### Net spin moments per atom for a set of crystals of three elements

The table lists the net spin moments per atom of 19 crystals of three elements, calculated with AM05 in Quantum ESPRESSO. The crystal structures had been relaxed with PBE beforehand. The column of mean atomic mass is derived from the formula and is not a result of the calculations.

```
crystal   structure  mean atomic mass (u)  net moment per atom (μB)
Fe8CN         Fm-3m                  47.3                     1.886
MnCdO2         R-3m                  49.8                     1.240
MnFeNi6      P4/mmm                  57.9                     1.200
LaMnCo         Imma                  84.3                     1.101
MnFePt6      P4/mmm                 160.2                     1.087
TaCrCo         P3m1                  97.3                     0.973
LaMnCu         Imma                  85.8                     0.939
Fe3Au3O8        R32                  63.3                     0.638
FeCoB2        I-4m2                  34.1                     0.409
VWO4           Cmmm                  49.8                     0.341
K2ReI6        Fm-3m                 114.0                     0.333
K2ReBr6       Fm-3m                  82.6                     0.333
TaCrN2          P-6                  65.2                     0.292
NiAs2O6       P-31m                  33.8                     0.222
VAlSb        P3_112                  66.6                     0.048
CdCo2Hg     Heusler                 107.7                     0.001
TaVC2         P-6m2                  64.0                     0.000
CdFe2Hg     Heusler                 106.2                     0.000
CoNiO2         Pmmm                  37.4                     0.000
```

Sorting by the net spin moment per atom does not give any clear pattern in the mean atomic mass. Of the crystals in the table, 5 contain manganese. Their mean net spin moment per atom is 1.113 μB, against 0.391 μB for the remaining ones. With net spin moment per atom values of 1.101 μB and 1.087 μB, LaMnCo and MnFePt6 are nearly alike in this respect, yet their mean atomic mass is 84.3 u and 160.2 u, respectively.